Below are the elastic constant C33, bulk modulus, density and minimum direct gap of 10 crystals of two elements. They were calculated with r2SCAN. The program was the unnamed code.

| crystal | C33 (GPa) | bulk modulus (GPa) | density (g/cm³) | minimum direct gap (eV) |
|---|---|---|---|---|
| CdO (wurtzite) | 92 | 100.00 | 6.6 | 0.18 |
| PtSe (P4_2/mmc) | 271 | 118.45 | 10.5 | 0.35 |
| Rh2O3 (R-3c) | 318 | 251.55 | 8.0 | 1.21 |
| CdTe (wurtzite) | 70 | 40.12 | 5.6 | 1.21 |
| Ga2S3 (R-3c) | 170 | 97.34 | 4.3 | 1.25 |
| Si13Sn (R3) | 193 | 91.26 | 2.7 | 1.63 |
| Na2Se (P6_3/mmc) | 32 | 27.51 | 3.1 | 1.87 |
| Ga2O3 (R-3c) | 377 | 234.90 | 6.5 | 3.81 |
| SiC7 (P3m1) | 1028 | 348.42 | 3.4 | 3.82 |
| Y2O3 (R-3c) | 183 | 148.09 | 5.2 | 5.18 |

The table shows a tendency. The elastic constant C33 mostly grows with the bulk modulus. Compare CdO with Si13Sn. The bulk modulus is higher for CdO (100.00 GPa against 91.26 GPa). The elastic constant C33 is lower for CdO (92 GPa against 193 GPa). This runs against the tendency. Among these crystals, the bulk modulus is highest for SiC7 (348.42 GPa). It is lowest for Na2Se (27.51 GPa).